For 12 crystals of space group Imma, volume per atom and density were computed at the PBEsol level with GPAW 26.7.0, as listed below.

\begin{tabular}{lrr}
\hline
crystal & volume per atom (Å³) & density (g/cm³) \\
\hline
CaLi2 & 27.5 & 1.09 \\
La2AsN & 23.3 & 6.53 \\
HfTiSe4 & 22.9 & 6.55 \\
MoSe3 & 22.1 & 6.26 \\
SnO2 & 21.5 & 3.88 \\
YMgIr & 19.5 & 8.67 \\
MoGeS4 & 19.4 & 4.24 \\
PdMoS4 & 19.1 & 4.79 \\
MgAl & 19.0 & 2.25 \\
MoS3 & 18.6 & 4.29 \\
WMoO6 & 13.9 & 5.60 \\
Sc2AlInN4 & 10.9 & 5.49 \\
\hline
\end{tabular}

Sorting by volume per atom gives no recognizable pattern in density. Mean atomic mass in u divided by volume per atom in Å³, times 1.6605, gives the density in g/cm³.

The volume per atom ranges from 10.9 Å³ for Sc2AlInN4 to 27.5 Å³ for CaLi2. YMgIr: volume per atom 19.5 Å³, density 8.67 g/cm³. MoGeS4: volume per atom 19.4 Å³, density 4.24 g/cm³. Close in volume per atom, far apart in density.